Crystals that contain titanium and their minimum direct gap, volume per atom and density

The table below holds 11 crystals that contain titanium. Its columns give the minimum direct gap, volume per atom and density. The values come from calculations with r2SCAN+D3(BJ) in VASP.

| crystal | structure | minimum direct gap (eV) | volume per atom (Å³) | density (g/cm³) |
|---|---|---|---|---|
| TiPtS4 | P2/m | 0.797 | 19.1 | 5.381 |
| Zr2HfTiSe8 | P2/m | 0.426 | 24.5 | 5.876 |
| HfTiSe2S2 | Pm | 0.450 | 22.2 | 5.592 |
| NaTi2HO5 | Cm | 0.698 | 11.1 | 3.309 |
| Zr2TiSe5S | Cm | 0.505 | 23.9 | 5.082 |
| MgTiSe3 | P4mm | 1.299 | 28.5 | 3.598 |
| HfTiS4 | P3m1 | 0.781 | 21.0 | 4.679 |
| TiCl4 | P2/c | 2.784 | 24.5 | 2.573 |
| HfTiSe2S2 | P2/m | 0.409 | 22.1 | 5.622 |
| ZrTi2S6 | P-3m1 | 0.629 | 20.3 | 3.454 |
| TiSnS4 | P3m1 | 0.834 | 21.3 | 3.837 |

Look at the density and the minimum direct gap side by side. Where the density is higher, the minimum direct gap is mostly smaller. An exception appears with TiPtS4 and ZrTi2S6. Of the two, TiPtS4 has the higher density: 5.381 g/cm³ versus 3.454 g/cm³. Its minimum direct gap, however, is larger: 0.797 eV versus 0.629 eV.